Calculations with PBEsol in CP2K 2026.2 gave the lattice parameters a of 15 crystals of space group R-3m that contain sulfur, which are collected in this table. The mean atomic mass in the table was not a result of the calculations but followed from the formula.

```
crystal,mean atomic mass (u),a (Å)
CaPbS2,77.8,4.10
CaGeS2,44.2,3.91
RbLaS2,72.1,4.28
CsLuS2,93.0,3.96
In2TeS,97.3,4.20
Al2TeS,53.4,3.95
NaBiS2,74.0,4.05
KYS2,48.0,4.00
Pb2TeS,143.5,4.43
TlBiS2,119.4,4.11
YTlS2,89.4,3.97
HgSbS2,96.6,4.02
MnS,43.5,3.58
YAgS2,65.2,3.99
Ga2TeS,74.8,3.92
```

The lattice parameter a ranged from 3.58 Å for MnS to 4.43 Å for Pb2TeS. Where the lattice parameter a was larger, the mean atomic mass was usually higher too. One counterexample was RbLaS2, whose lattice parameter a of 4.28 Å was larger than that of CsLuS2, at 3.96 Å. Its mean atomic mass, 72.1 u, was nevertheless lower than the 93.0 u found for CsLuS2. KYS2 and YTlS2 had nearly the same lattice parameter a, 4.00 Å and 3.97 Å, but clearly different mean atomic masses, 48.0 u and 89.4 u.